## Computed electronic permittivity and minimum optical phonon frequency, crystals that contain aluminium

The table below lists the electronic permittivity and minimum optical phonon frequency of 13 crystals that contain aluminium, which we calculate with r2SCAN in the unnamed code.

```
crystal             electronic relative permittivity  min. optical phonon at Γ (cm⁻¹)
ZnAlSbTe (R3m)                                  9.06                               48
Al4GaAs4P (R3m)                                 8.56                               53
AlGaTe5 (I-4)                                  11.11                               70
Al2GaInO6 (Cm)                                  3.61                               70
NbAlO4 (Pbcn)                                   5.02                               91
AlGa2AsP2 (C222_1)                              9.13                               93
Al2GaB3N6 (P3m1)                                4.75                              110
Sc3Al5N8 (Pm)                                   5.08                              139
GaAlN2 (C2/m)                                   5.87                              161
BeAl2SiP4 (I-42m)                               7.98                              173
Al4SeC2S (I-4)                                  6.32                              174
Sc2AlN3 (P-3m1)                                 8.04                              187
AlN (WC type)                                   5.49                              300
```

The minimum optical phonon frequency ranges from 48 cm⁻¹ for ZnAlSbTe to 300 cm⁻¹ for AlN. The minimum optical phonon frequency does not follow the electronic permittivity in any clear way here.